### Formation energy and mean nearest-neighbour distance for a set of crystals of space group I4mm

We calculated the formation energy and mean nearest-neighbour distance of 17 crystals of space group I4mm with PBE. The calculations used the unnamed code. The table gives the results.

| crystal | formation energy (eV/atom) | mean nearest-neighbour distance (Å) |
|---|---|---|
| Pt3W4 | -0.093 | 2.74 |
| Ge4SnTe2S3 | -0.126 | 2.65 |
| ZnSn4Te4Se | -0.258 | 2.97 |
| TaMo3Si4Ge4 | -0.272 | 2.66 |
| MgCdSn2PbS5 | -0.624 | 2.68 |
| LaGaNi2Si | -0.658 | 2.51 |
| ZrHf3Si4S4 | -1.156 | 2.60 |
| Cs2HgPdICl5 | -1.171 | 2.70 |
| Zr3HfSi4S4 | -1.203 | 2.61 |
| Rb2SnBrCl5 | -1.492 | 2.77 |
| ZrTi3TaN5 | -1.516 | 2.12 |
| ZrSnPb2O6 | -1.921 | 2.16 |
| VMoO5 | -2.017 | 1.82 |
| SrVCdO4 | -2.104 | 2.05 |
| TiWO5 | -2.412 | 1.86 |
| ZrWO5 | -2.566 | 1.88 |
| HfWO5 | -2.581 | 1.88 |

The mean nearest-neighbour distance ranges from 1.82 Å for VMoO5 to 2.97 Å for ZnSn4Te4Se. The formation energy largely follows the mean nearest-neighbour distance. Crystals with a larger mean nearest-neighbour distance mostly show a higher formation energy. Compare Rb2SnBrCl5 with Ge4SnTe2S3. The mean nearest-neighbour distance of Rb2SnBrCl5 is larger, at 2.77 Å against 2.65 Å. But its formation energy is lower, at -1.492 eV/atom against -0.126 eV/atom. ZrWO5 and VMoO5 also break the trend. ZrWO5 has the larger mean nearest-neighbour distance (1.88 Å vs. 1.82 Å), yet its formation energy is lower than that of VMoO5 (-2.566 eV/atom vs. -2.017 eV/atom). Pt3W4 and Cs2HgPdICl5 nearly match in mean nearest-neighbour distance: 2.74 Å against 2.70 Å. In formation energy they do not: -0.093 eV/atom against -1.171 eV/atom.